The table lists the calculated density, band gap and formation energy of 9 crystals that contain zinc, obtained at the RPBE level with Quantum ESPRESSO. RPBE usually gives band gaps that are smaller than those found by measurement.

<table>
<tr><th>crystal</th><th>structure</th><th>density (g/cm³)</th><th>band gap (eV)</th><th>formation energy (eV/atom)</th></tr>
<tr><td>ZnGeN2</td><td>P3m1</td><td>5.636</td><td>0.0</td><td>0.14</td></tr>
<tr><td>ZnBe5</td><td>P6/mmm</td><td>3.160</td><td>0.0</td><td>0.13</td></tr>
<tr><td>Zn2CuAu</td><td>Heusler</td><td>10.731</td><td>0.0</td><td>−0.15</td></tr>
<tr><td>ZnPt3</td><td>Cu3Au type</td><td>17.497</td><td>0.0</td><td>−0.32</td></tr>
<tr><td>ZnO</td><td>rock salt</td><td>6.401</td><td>0.8</td><td>−1.16</td></tr>
<tr><td>ZnO</td><td>P4_2/mnm</td><td>5.008</td><td>1.0</td><td>−1.32</td></tr>
<tr><td>ZnO</td><td>zinc blende</td><td>5.249</td><td>0.8</td><td>−1.33</td></tr>
<tr><td>ZnAl2O4</td><td>spinel</td><td>4.362</td><td>3.9</td><td>−2.44</td></tr>
<tr><td>MgZnAl4O8</td><td>F-43m</td><td>3.879</td><td>4.3</td><td>−2.62</td></tr>
</table>

Where the band gap was larger, the formation energy was usually lower. Not every pair followed this tendency. ZnO (P4_2/mnm) had the larger band gap (1.0 eV against 0.8 eV for ZnO (zinc blende)), yet its formation energy was higher: −1.32 eV/atom against −1.33 eV/atom. For the 5 crystals that contain oxygen, the average formation energy was −1.77 eV/atom. The remaining crystals averaged −0.05 eV/atom.